For 19 crystals of the CsCl type, we calculated the density and lattice parameter a with r2SCAN as implemented in VASP 6.6.1.

| crystal | density (g/cm³) | a (Å) |
|---|---|---|
| AlO | 3.5 | 2.74 |
| YbPd | 11.1 | 3.47 |
| AlIr | 13.6 | 2.99 |
| VI | 6.0 | 3.68 |
| AlN | 3.9 | 2.58 |
| AlNi | 6.1 | 2.86 |
| FeCo | 8.4 | 2.84 |
| KF | 3.0 | 3.18 |
| NaCr | 2.5 | 3.70 |
| GaN | 7.1 | 2.70 |
| HfMo | 12.6 | 3.31 |
| LuHg | 13.1 | 3.62 |
| YTl | 9.0 | 3.78 |
| ZnAu | 14.0 | 3.14 |
| PbO | 11.5 | 3.18 |
| AlAu | 11.6 | 3.18 |
| TaRu | 14.8 | 3.16 |
| SiC | 3.7 | 2.62 |
| TbTl | 11.0 | 3.80 |

- The lattice parameter a does not follow the density in any clear way here.
- The lattice parameter a is largest for TbTl and smallest for AlN.
- Despite a similar density, 6.0 g/cm³ for VI and 6.1 g/cm³ for AlNi, the two crystals differ clearly in lattice parameter a: 3.68 Å against 2.86 Å.